I computed the band gap and effective hole mass for 7 crystals that contain aluminium with SCAN, using VASP, and collect the results in the following table. All structures were first relaxed with PBEsol, and I used them as they were. The column of mean atomic mass needs no calculation, since the formula determines it.

```
crystal,structure,band gap (eV),mean atomic mass (u),hole mass (mₑ)
ScAlGa2N4,P-42m,3.0,33.4,1.579
LuAlGa2O6,Cm,3.8,43.7,0.965
Al2GaInS6,R3,2.2,43.1,0.657
Al2GaInN4,P-42m,2.3,36.8,0.511
Al5Sb2As2P,Cm,1.1,55.9,0.322
Al5Sb4P,Imm2,0.9,65.3,0.295
Al2Ga5As6P,R3m,1.1,63.1,0.150
```

Crystals with a larger band gap mostly have a larger effective hole mass as well. One counterexample is LuAlGa2O6 compared with ScAlGa2N4. Its band gap is larger (3.8 eV versus 3.0 eV), while its effective hole mass is smaller (0.965 mₑ versus 1.579 mₑ). The effective hole mass is largest for ScAlGa2N4, with 1.579 mₑ, and smallest for Al2Ga5As6P, with 0.150 mₑ. Averaged over the 3 crystals that contain phosphorus, the effective hole mass is 0.256 mₑ. The remaining crystals average 0.928 mₑ.